## Worked example: density, formation energy and mean nearest-neighbour distance of crystals that contain arsenic

The table holds calculated density, formation energy and mean nearest-neighbour distance for 18 crystals that contain arsenic. The method was LDA, and the program was VASP 6.6.1. The mean atomic mass needs no calculation of the crystal. The formula is enough.

```
crystal       structure  density (g/cm³)  mean atomic mass (u)  formation energy (eV/atom)  mean nearest-neighbour distance (Å)
GaB2AsN2           P3m1            5.309                 32.38                       -0.38                               1.6507
Al2GaAsP2          P3m1            3.472                 43.43                       -0.50                               2.3633
AlGa2AsP4         P-4m2            3.638                 45.66                       -0.16                               2.3649
Al5SbAs2P2         Imm2            3.435                 46.85                       -0.42                               2.4319
Al4SbAs2P           R3m            3.650                 51.31                       -0.37                               2.4388
AlCoNiAs         Pmc2_1            7.287                 54.88                       -0.45                               2.3046
Ga2SbAsN2          P3m1            6.037                 60.69                        0.08                               2.1241
Ti2Ru2AsP           P-6            8.063                 67.30                       -0.91                               2.4317
GaAs               Pa-3            5.927                 72.32                       -0.20                               2.4075
AlIn7As2P6           Pm            4.883                 72.90                       -0.25                               2.4904
Al3InSb2As2        Fmm2            4.593                 73.64                       -0.23                               2.5342
Al2Ga3Sb3As2        R3m            5.012                 77.83                       -0.20                               2.5250
In3As2P            P3m1            5.465                 87.55                       -0.20                               2.5729
TaCrWAsP2            Cm           10.721                 92.28                       -0.49                               2.4162
Cs2NiAsI           Ima2            5.017                105.27                       -0.62                               2.8085
DyAs          rock salt            8.627                118.71                       -1.43                               2.8377
BaPtAs         P6_3/mmc            9.034                135.78                       -0.98                               2.7845
CsHg4As3         P4/mmm            9.427                145.00                       -0.05                               2.8757
```

CsHg4As3 has the largest mean nearest-neighbour distance in the table, 2.8757 Å. The smallest mean nearest-neighbour distance belongs to GaB2AsN2, with 1.6507 Å. The mean atomic mass and the mean nearest-neighbour distance mostly rise together. A crystal with a higher mean atomic mass usually has a larger mean nearest-neighbour distance. The trend has exceptions. One is GaAs. Its mean atomic mass is 72.32 u, above the 51.31 u of Al4SbAs2P. But its mean nearest-neighbour distance, 2.4075 Å, is smaller than the 2.4388 Å of Al4SbAs2P. Compare TaCrWAsP2 and AlIn7As2P6 as well. The mean atomic mass is 92.28 u for TaCrWAsP2 and 72.90 u for AlIn7As2P6. The higher mean atomic mass thus belongs to TaCrWAsP2. Even so, the mean nearest-neighbour distance of TaCrWAsP2 (2.4162 Å) is smaller than that of AlIn7As2P6 (2.4904 Å).